We calculate the band gap, ionisation energy and electron affinity of 11 films that contain germanium. We use PW91 and run the calculations in SIESTA 5.4.2. The table below shows the results. The geometries are those relaxed with PBE, not with the method used for the values.

| crystal | crystal structure | film | band gap (eV) | ionisation energy (eV) | electron affinity (eV) |
|---|---|---|---|---|---|
| Ba6SiGeI4(010) | Fdd2 | 10.7 Å | 0.725 | 2.04 | 1.31 |
| SiGe2(100) | Pmn2_1 | 4.0 Å, H-capped | 2.154 | 5.05 | 2.89 |
| Si4GeSn(010) | Imm2 | 4.0 Å, H-capped | 1.581 | 4.84 | 3.26 |
| SiGe(110) | zinc blende | 7.9 Å, H-capped | 1.352 | 4.63 | 3.27 |
| Si5Ge(11-20) | P3m1 | 7.8 Å, H-capped | 1.263 | 4.77 | 3.51 |
| Ge2SnTe2Se(010) | Cm | 6.3 Å | 0.830 | 4.86 | 4.03 |
| Si2GeC(11-20) | R3m | 3.6 Å | 0.842 | 4.88 | 4.04 |
| Si3Ge4Sn2C(010) | Cm | 3.9 Å | 0.678 | 4.85 | 4.17 |
| GeSe2(010) | Fdd2 | 22.1 Å | 1.035 | 5.68 | 4.65 |
| GeSnO4(010) | Cmmm | 6.6 Å | 1.163 | 7.59 | 6.42 |
| HfGeO4(100) | Cmmm | 6.6 Å | 1.462 | 7.97 | 6.51 |

Si3Ge4Sn2C(010) shows the smallest band gap, 0.678 eV. SiGe2(100) shows the largest, 2.154 eV. We find no clear link between the ionisation energy and the band gap in these crystals. Si4GeSn(010) and Si2GeC(11-20) match closely in ionisation energy, at 4.84 eV and 4.88 eV. In band gap they differ clearly, with 1.581 eV and 0.842 eV.